# Table of change in volume per atom, distance to the site's neighbours and substitution energy for point defects in crystals that contain nitrogen

For 7 point defects in crystals that contain nitrogen, the change in volume per atom, distance to the site's neighbours and substitution energy were calculated with WC in SIESTA 5.4.2 and are given in the table.

```
crystal  crystal structure                                                             defect  change in volume (%)  mean distance to neighbours (Å)  substitution energy (eV)
NaCNO                  R3m                                          P-doped, cell of 32 atoms                   6.0                             1.61                     2.383
La2PN                 R-3m                                         Ca-doped, cell of 28 atoms                  -0.6                             2.87                     1.206
H4NF                P6_3mc                                         Si-doped, cell of 36 atoms                   9.5                             1.58                     6.991
Sr2NCl                R-3m  O-doped, +1% biaxial strain in the (0001) plane, cell of 28 atoms                  -1.0                             2.64                    -2.486
GaN            zinc blende                                         Sb-doped, cell of 32 atoms                   3.9                             2.24                     4.685
Na5C3N6              Im-3m                                          O-doped, cell of 28 atoms                   0.5                             1.28                     2.568
InN            zinc blende                                          C-doped, cell of 32 atoms                   0.4                             2.18                     3.448
```

Of all entries, Si-doped H4NF has the highest substitution energy, at 6.991 eV, and O-doped Sr2NCl the lowest, at -2.486 eV. As a rule, a higher substitution energy goes with a larger change in volume per atom, though not in every case. C-doped InN and P-doped NaCNO do not fit. The substitution energy is higher for C-doped InN (3.448 eV against 2.383 eV), while the change in volume per atom of C-doped InN is smaller (0.4 % against 6.0 %).